The table lists the calculated change in volume per atom and distance to the site's neighbours of 12 point defects in crystals that contain silicon, obtained with PBEsol in VASP.

| crystal | crystal structure | defect | change in volume (%) | mean distance to neighbours (Å) |
|---|---|---|---|---|
| ZnSiN2 | R3m | 12.5% C, −1.2% biaxial strain in the (0001) plane | 1.15 | 1.74 |
| SiC | Pmma | Al-doped, cell of 32 atoms | 0.86 | 1.97 |
| ZrSiC2 | P6_3mc | 6.25% N | -0.53 | 2.00 |
| Si7Sn | I-42m | P-doped, cell of 32 atoms | -0.72 | 2.34 |
| V2Co3Si4 | P-3m1 | 16.7% Pd | 3.30 | 2.47 |
| Si14GeC | P3m1 | Sn-doped, cell of 64 atoms | 0.79 | 2.49 |
| PdPt3Si2Ge2 | Pm | 25% As | 1.88 | 2.60 |
| Ti3VSi4 | Pmmm | 16.7% Mn | -2.01 | 2.68 |
| SiGeSn2 | P-4m2 | As-doped, cell of 32 atoms | 1.05 | 2.71 |
| TiNbSi4 | Pmma | 12.5% Ga | 1.05 | 2.75 |
| HfPtSi | Pnma | 25% Ag | 1.36 | 2.84 |
| CaSi2 | R-3m | Y-doped, cell of 36 atoms | -0.69 | 3.03 |

The distance to the site's neighbours ranges from 1.74 Å for ZnSiN2 with 12.5% C to 3.03 Å for Y-doped CaSi2. The distance to the site's neighbours and the change in volume per atom show no clear relation in this table. With almost equal distance to the site's neighbours (2.47 Å vs. 2.49 Å), V2Co3Si4 with 16.7% Pd and Sn-doped Si14GeC still differ clearly in change in volume per atom (3.30 % vs. 0.79 %). For the 3 crystals that contain carbon, the mean distance to the site's neighbours is 2.15 Å, compared with 2.57 Å for the rest.